# Table of crystals of space group R3m with formation energy, mean nearest-neighbour distance, elastic constant C13 and elastic constant C12

We calculate formation energy, mean nearest-neighbour distance, elastic constant C13 and elastic constant C12 for 8 crystals of space group R3m with PET-OMAD-S, running UPET 0.3.1, and list the results below.

| crystal | formation energy (eV/atom) | mean nearest-neighbour distance (Å) | C13 (GPa) | C12 (GPa) |
|---|---|---|---|---|
| W2Si3C5 | 0.12 | 1.9247 | 142 | 140 |
| HfWSiC | -0.38 | 2.2834 | 153 | 132 |
| Y2ScAlN4 | -1.66 | 2.2664 | 87 | 124 |
| ScCdPS | -0.83 | 2.4813 | 54 | 55 |
| Si7Sn3 | 0.12 | 2.4152 | 39 | 45 |
| MgZn4Te5 | -0.48 | 2.6417 | 27 | 32 |
| SrCaNCl | -1.60 | 2.6030 | 30 | 32 |
| Li3GaIn | -0.32 | 2.7272 | 7 | 18 |

We see a general tendency for a higher elastic constant C13 to go with a higher elastic constant C12. Not every pair follows the pattern. For HfWSiC and W2Si3C5, the elastic constants C13 are 153 GPa and 142 GPa, so HfWSiC has the higher elastic constant C13, yet the elastic constants C12 are 132 GPa and 140 GPa, and the elastic constant C12 of HfWSiC is the lower one.

Mean elastic constant C12: 106 GPa for the 3 crystals that contain silicon, 52 GPa for all others. W2Si3C5 has the highest elastic constant C12 in the table, at 140 GPa, and Li3GaIn the lowest, at 18 GPa.